**Point defects in crystals that contain aluminium and their outward shift of the neighbours and maximum shift of a host atom**

This table covers 18 point defects in crystals that contain aluminium. It shows the outward shift of the neighbours and maximum shift of a host atom of each. The values were computed with SevenNet-l3i5, using SevenNet.

```json
[
  {"crystal": "Sc3Al2InN6", "crystal structure": "P3m1", "defect": "Al vacancy (site 2 of 2), cell of 47 atoms", "mean outward shift of neighbours (Å)": 0.16, "max. shift of a host atom (Å)": 0.176},
  {"crystal": "Ga3AlN4", "crystal structure": "P3m1", "defect": "Ga vacancy (site 3 of 3), cell of 31 atoms", "mean outward shift of neighbours (Å)": 0.18, "max. shift of a host atom (Å)": 0.192},
  {"crystal": "GaAlN2", "crystal structure": "P3m1", "defect": "Al-on-Ga antisite, +0.5% biaxial strain in the (0001) plane, cell of 36 atoms", "mean outward shift of neighbours (Å)": -0.05, "max. shift of a host atom (Å)": 0.056},
  {"crystal": "TiAl2", "crystal structure": "Cmmm", "defect": "Ti vacancy, cell of 35 atoms", "mean outward shift of neighbours (Å)": -0.03, "max. shift of a host atom (Å)": 0.095},
  {"crystal": "GaAl3N4", "crystal structure": "P-42m", "defect": "Ga-on-Al antisite (site 1 of 2), −3% biaxial strain in the (001) plane, cell of 32 atoms", "mean outward shift of neighbours (Å)": 0.05, "max. shift of a host atom (Å)": 0.052},
  {"crystal": "Al5CuWMo", "crystal structure": "P4/mmm", "defect": "Mo-on-Al antisite (next to 8 Al and 4 W), cell of 32 atoms", "mean outward shift of neighbours (Å)": 0.00, "max. shift of a host atom (Å)": 0.075},
  {"crystal": "Al5GaP6", "crystal structure": "P31m", "defect": "Al vacancy (site 1 of 2), cell of 35 atoms", "mean outward shift of neighbours (Å)": -0.22, "max. shift of a host atom (Å)": 0.239},
  {"crystal": "Al9Co7", "crystal structure": "Pm-3m", "defect": "Al-on-Co antisite (site 2 of 3), cell of 32 atoms", "mean outward shift of neighbours (Å)": 0.08, "max. shift of a host atom (Å)": 0.096},
  {"crystal": "LaYAl2O6", "crystal structure": "R32", "defect": "O vacancy (6-fold site), cell of 39 atoms", "mean outward shift of neighbours (Å)": -0.12, "max. shift of a host atom (Å)": 0.253},
  {"crystal": "AlIn3SbN3", "crystal structure": "Pmm2", "defect": "Al-on-Sb antisite, cell of 32 atoms", "mean outward shift of neighbours (Å)": -0.12, "max. shift of a host atom (Å)": 0.362},
  {"crystal": "AlGaIn2O6", "crystal structure": "R3", "defect": "In-on-Al antisite, cell of 40 atoms", "mean outward shift of neighbours (Å)": 0.17, "max. shift of a host atom (Å)": 0.214},
  {"crystal": "Sc2Al2InN5", "crystal structure": "Cm", "defect": "In-on-Al antisite (6-fold site), cell of 30 atoms", "mean outward shift of neighbours (Å)": 0.16, "max. shift of a host atom (Å)": 0.429},
  {"crystal": "Ti4AlGaC2", "crystal structure": "P-6m2", "defect": "Ti-on-Al antisite, cell of 32 atoms", "mean outward shift of neighbours (Å)": 0.01, "max. shift of a host atom (Å)": 0.027},
  {"crystal": "Y2ScAlO6", "crystal structure": "R3", "defect": "Sc-on-Y antisite (site 2 of 2), cell of 40 atoms", "mean outward shift of neighbours (Å)": -0.09, "max. shift of a host atom (Å)": 0.160},
  {"crystal": "Al4SbAs3", "crystal structure": "Amm2", "defect": "Al vacancy (next to 3 As and 1 Sb), cell of 31 atoms", "mean outward shift of neighbours (Å)": -0.22, "max. shift of a host atom (Å)": 0.502},
  {"crystal": "Al2Ga3InN6", "crystal structure": "Cm", "defect": "Al-on-Ga antisite (site 1 of 3), cell of 36 atoms", "mean outward shift of neighbours (Å)": -0.05, "max. shift of a host atom (Å)": 0.056},
  {"crystal": "Sc2AlInN4", "crystal structure": "Cm", "defect": "Sc-on-Al antisite, cell of 32 atoms", "mean outward shift of neighbours (Å)": 0.10, "max. shift of a host atom (Å)": 0.118},
  {"crystal": "Al2Ru", "crystal structure": "I4/mmm", "defect": "Al-on-Ru antisite, cell of 27 atoms", "mean outward shift of neighbours (Å)": 0.03, "max. shift of a host atom (Å)": 0.064}
]
```

The outward shift of the neighbours and the maximum shift of a host atom seem unrelated in this set.